For 8 crystals of space group P4/mmm, the table gives the elastic constant C33 and Young's modulus. These are calculated values, obtained with SevenNet-0 in SevenNet 0.13.0.

```
crystal    C33 (GPa)  Young's modulus (GPa)
Cs2IBr          19.3                   7.92
CaCuS2          68.0                  43.44
TiPd           245.1                  52.32
PdPt           204.9                 128.23
Mn2FeCo9       181.2                 161.33
Ba2ZrHfO6      295.1                 232.17
HfTiPC         459.1                 276.11
W3MoO12        570.6                 287.15
```

As a rule, the Young's modulus is higher where the elastic constant C33 is higher, with some exceptions. The trend does not hold for TiPd and Mn2FeCo9. With 245.1 GPa against 181.2 GPa, TiPd has the higher elastic constant C33, and still its Young's modulus, at 52.32 GPa, is lower than that of Mn2FeCo9, at 161.33 GPa. Of all the crystals listed, W3MoO12 has the highest Young's modulus (287.15 GPa) and Cs2IBr the lowest (7.92 GPa).